## Distance to the site's neighbours and change in volume per atom, calculated for point defects in crystals that contain tin

Calculated with LDA in CP2K, the distance to the site's neighbours and change in volume per atom of 10 point defects in crystals that contain tin are listed here.

| crystal | crystal structure | defect | mean distance to neighbours (Å) | change in volume (%) |
|---|---|---|---|---|
| SiSn | Cm | 25% Ga | 2.4379 | -5.57 |
| MgAg2SnTe4 | I-42m | Zn-doped, cell of 40 atoms | 2.6537 | -1.02 |
| SnSe | I4/mmm | 6.25% Al, +0.75% biaxial strain in the (001) plane | 2.8794 | -0.45 |
| Si2Ge2SnC | P3m1 | 5.56% B, −2% biaxial strain in the (0001) plane | 1.6200 | -0.35 |
| Si7SnC8 | Cm | 6.25% N | 1.9589 | -0.32 |
| Si4SnC5 | P3m1 | In-doped, cell of 40 atoms | 2.1114 | -0.04 |
| SnS2 | Fd-3m | I-doped, cell of 48 atoms | 2.9891 | 1.10 |
| Ge7Sn | P3m1 | Bi-doped, cell of 32 atoms | 2.6771 | 1.17 |
| Si4Ge7Sn | P3m1 | Bi-doped, cell of 36 atoms | 2.7337 | 2.13 |
| Si4Ge5Sn | I-4m2 | 25% Al | 2.4702 | 2.18 |

Change in volume per atom ranges from -5.57 % for SiSn with 25% Ga to 2.18 % for Si4Ge5Sn with 25% Al. Change in volume per atom and distance to the site's neighbours show no clear relation in this table. The change in volume per atom averages 1.28 % among the 4 crystals that contain germanium and -1.05 % among the rest.